### Ionisation energy, band gap and electron affinity of films that contain gallium

The table lists 8 films that contain gallium with their ionisation energy, band gap and electron affinity. All values were calculated with HSE06 in the unnamed plane-wave code. Before these calculations, all structures had been relaxed with PBE.

```
crystal            crystal structure    film  ionisation energy (eV)  band gap (eV)  electron affinity (eV)
GaIn3N4(010)                      Cm   8.7 Å                    5.93          1.391                   4.539
GaIn4As5(010)                   Imm2  10.8 Å                    5.24          1.177                   4.067
Al2Ga3AsP4(11-20)                R3m   7.9 Å                    5.91          1.956                   3.957
GaSb(110)                zinc blende   8.8 Å                    4.91          1.085                   3.821
Ga5As4P(11-20)                   R3m   8.1 Å                    5.46          1.737                   3.721
GaIn4P5(11-20)                   R3m   8.3 Å                    5.70          1.991                   3.710
Al3GaInAs5(11-20)                R3m   4.1 Å                    5.89          2.474                   3.417
Sc3GaN4(100)                  I4/mmm  11.2 Å                    4.40          2.002                   2.402
```

Crystals with a larger band gap mostly have a smaller electron affinity. There are exceptions. Among the departures from this tendency is GaIn3N4(010). Its band gap of 1.391 eV exceeds the 1.085 eV of GaSb(110), whereas its electron affinity (4.539 eV) is larger than the 3.821 eV found for GaSb(110).

The electron affinity ranges from 2.402 eV for Sc3GaN4(100) to 4.539 eV for GaIn3N4(010). GaIn4P5(11-20) and Sc3GaN4(100) are close in band gap, with 1.991 eV and 2.002 eV. In electron affinity they are far apart, at 3.710 eV and 2.402 eV.